The table below lists elastic constant C11 and Debye temperature for 10 crystals that contain zirconium. All values were calculated with MACE-MPA-0 in MACE 0.3.16.

```
crystal                    C11 (GPa)  elastic Debye temperature (K)
Na2ZrMoO6 (R3)                 190.1                            506
Zr2HfCN2 (I4/mmm)              492.8                            615
Zr4CN3 (Pm-3m)                 498.4                            674
K2ZrRuO6 (Fm-3m)               290.8                            566
ZrHfTaN3 (P-3m1)               431.8                            436
ZrTaNb2N4 (P3m1)               573.2                            626
ZrSnO3 (cubic perovskite)      285.1                            431
La4Zr2HfO12 (R-3)              280.6                            432
ZrTaSiN (R3m)                  229.9                            295
ZrHf2TiC2N2 (P4/mmm)           539.6                            640
```

- Zr4CN3 has the highest Debye temperature in the table, at 674 K. ZrTaSiN has the lowest, at 295 K.
- Crystals with a higher Debye temperature mostly have a higher elastic constant C11 as well. It is a tendency, not a strict rule.
- Against this, Na2ZrMoO6 has a higher Debye temperature than ZrSnO3 (506 K against 431 K). Its elastic constant C11, 190.1 GPa, is lower than that of ZrSnO3, 285.1 GPa.
- Zr4CN3 and ZrTaNb2N4 form a further exception. Zr4CN3 has 674 K for its Debye temperature and ZrTaNb2N4 has 626 K, so the Debye temperature of Zr4CN3 is higher. Even so, Zr4CN3 has an elastic constant C11 of 498.4 GPa, which is lower than the 573.2 GPa of ZrTaNb2N4.
- The 3 crystals that contain carbon have a mean Debye temperature of 643 K. The others average 470 K.